We consider 10 point defects in crystals that contain indium. Their outward shift of the neighbours, maximum shift of a host atom and maximum gap near the Fermi level were calculated with VASP at the PBE level and are listed below.

```
crystal     crystal structure                                                defect  mean outward shift of neighbours (Å)  max. shift of a host atom (Å)  max. gap near the Fermi level (eV)
In3AsP2                 I-4m2            In vacancy (next to 4 P), cell of 29 atoms                                  -0.2                            0.2                                0.20
Sc3InN4                 Pm-3m            N vacancy (next to 6 Sc), cell of 31 atoms                                   0.1                            0.1                                0.23
AlIn3P4                 P-43m                    P-on-In antisite, cell of 32 atoms                                  -0.1                            0.1                                0.51
InAlSb2                   R3m  Sb vacancy (next to 1 Al and 3 In), cell of 27 atoms                                  -0.3                            0.6                                0.51
InP                  wurtzite                           P vacancy, cell of 35 atoms                                  -0.2                            0.4                                0.55
Sc2InN3                 P-3m1                   In-on-Sc antisite, cell of 24 atoms                                   0.1                            0.1                                1.33
AlInO3                    R32             O vacancy (2-fold site), cell of 39 atoms                                   0.3                            0.3                                1.42
ScInCdO4                 Imma                   In-on-Sc antisite, cell of 28 atoms                                   0.1                            0.1                                1.64
Zn2Al3InO8                 Cm            Al vacancy (site 1 of 3), cell of 27 atoms                                   0.2                            0.4                                1.93
Sc2AlInO6                  R3            Sc vacancy (site 2 of 2), cell of 39 atoms                                   0.2                            0.3                                3.16
```

In general, a larger outward shift of the neighbours goes together with a larger maximum gap near the Fermi level. Compare the N vacancy in Sc3InN4 with the P vacancy in InP. The outward shift of the neighbours is larger for the N vacancy in Sc3InN4 (0.1 Å, against -0.2 Å), while the maximum gap near the Fermi level of the N vacancy in Sc3InN4 is smaller (0.23 eV, against 0.55 eV). The 4 crystals that contain oxygen have a mean maximum gap near the Fermi level of 2.04 eV, while the others have one of 0.56 eV.